# Minimum direct gaps in crystals that contain zirconium, calculated values

This entry gives minimum direct gaps for 7 crystals that contain zirconium. The values come from HSE06@PBE calculations in GPAW 26.7.0. Structures were relaxed with LDA before these calculations. The column for mean atomic mass is not computed. It is taken from the chemical formula.

| crystal | structure | mean atomic mass (u) | minimum direct gap (eV) |
|---|---|---|---|
| ZrSi3O8 | R3m | 25.3 | 6.155 |
| ZrO2 | I4_1/amd | 41.1 | 6.212 |
| ZrO2 | P4_2/nmc | 41.1 | 6.224 |
| Zr3N4 | Fd-3m | 47.1 | 1.900 |
| BaSrZr2O6 | Fm-3m | 50.3 | 5.198 |
| ZrSnO3 | cubic perovskite | 51.6 | 2.715 |
| ZrHf3S8 | C2/m | 73.6 | 1.187 |

There is a tendency here. Crystals with a larger minimum direct gap usually have a lower mean atomic mass. ZrO2 (P4_2/nmc) goes against this: its minimum direct gap is larger than that of ZrSi3O8 (6.224 eV against 6.155 eV), yet its mean atomic mass is higher (41.1 u against 25.3 u). The minimum direct gap of ZrO2 (P4_2/nmc) is 6.224 eV, the largest here. The minimum direct gap of ZrHf3S8 is 1.187 eV, the smallest here.